Change in volume per atom, gap between filled and empty levels and distance to the site's neighbours of iron-doped crystals that contain nitrogen

Below are change in volume per atom, gap between filled and empty levels and distance to the site's neighbours of 8 iron-doped crystals that contain nitrogen. All values were calculated with PBEsol in the unnamed plane-wave code.

```
crystal    crystal structure                      defect  change in volume (%)  gap between filled and empty levels (eV)  mean distance to neighbours (Å)
CuPN2                  I-42d  Fe-doped, cell of 32 atoms                   0.1                                       0.3                             2.05
AlGaIn2N4               P2_1  Fe-doped, cell of 32 atoms                   0.0                                       0.4                             1.98
AlIn3N4                P-43m  Fe-doped, cell of 32 atoms                   0.6                                       0.0                             1.96
GaN              zinc blende  Fe-doped, cell of 32 atoms                   0.1                                       0.9                             1.95
Ga3AlN4                   Cm  Fe-doped, cell of 32 atoms                   0.1                                       0.6                             1.95
ScAl2N3               P6_3mc  Fe-doped, cell of 36 atoms                  -1.5                                       0.9                             1.93
Ge3N4                 P6_3/m  Fe-doped, cell of 42 atoms                   0.2                                       0.0                             1.84
BN                  wurtzite  Fe-doped, cell of 72 atoms                   2.4                                       0.1                             1.81
```

3 crystals here contain gallium. Their gap between filled and empty levels averages 0.6 eV, against 0.3 eV for the others. Where the change in volume per atom is larger, the gap between filled and empty levels is usually smaller. Compare Fe-doped GaN and Fe-doped AlGaIn2N4: the change in volume per atom is larger for Fe-doped GaN (0.1 %, against 0.0 %), but the gap between filled and empty levels is larger (0.9 eV, against 0.4 eV).